### Computed Fermi velocity and density of states near the Fermi level across crystals of two elements

This table brings together the Fermi velocity and density of states near the Fermi level of 12 crystals of two elements. The numbers come from calculations with vdW-DF-cx in SIESTA. The crystal structures were relaxed beforehand with PBEsol. The column with the mean atomic mass needs no calculation, since it follows from the chemical formula.

| crystal | structure | mean Fermi velocity (×10⁵ m/s) | mean atomic mass (u) | DOS within 0.2 eV of the Fermi level (states/eV per atom) |
|---|---|---|---|---|
| PtIr | CsCl type | 3.513 | 194 | 1.5 |
| CaGa | Cmcm | 5.473 | 55 | 0.4 |
| CoRh | C2/m | 2.741 | 81 | 1.7 |
| TaGe | NiAs type | 5.302 | 127 | 0.5 |
| Al3Ni | R-3m | 6.884 | 35 | 0.3 |
| NbCo3 | Cu3Au type | 2.660 | 67 | 1.0 |
| GeSn | NiAs type | 10.507 | 96 | 0.5 |
| TiAl2 | fluorite | 4.168 | 34 | 0.6 |
| LiGa3 | Cu3Au type | 12.570 | 54 | 0.3 |
| LaSi2 | I4/mmm | 6.576 | 65 | 0.5 |
| CuRu3 | Cu3Au type | 3.023 | 92 | 1.6 |
| InCo | CsCl type | 2.698 | 87 | 0.8 |

Sorting the table by density of states near the Fermi level shows that the Fermi velocity mostly goes the other way, so a higher density of states near the Fermi level tends to go with a lower Fermi velocity. Compare PtIr with InCo: the density of states near the Fermi level is higher for PtIr (1.5 states/eV per atom against 0.8 states/eV per atom), while the Fermi velocity is higher (3.513 ×10⁵ m/s against 2.698 ×10⁵ m/s). Averaged over the 3 crystals that contain cobalt, the Fermi velocity is 2.700 ×10⁵ m/s. For the others it is 6.446 ×10⁵ m/s.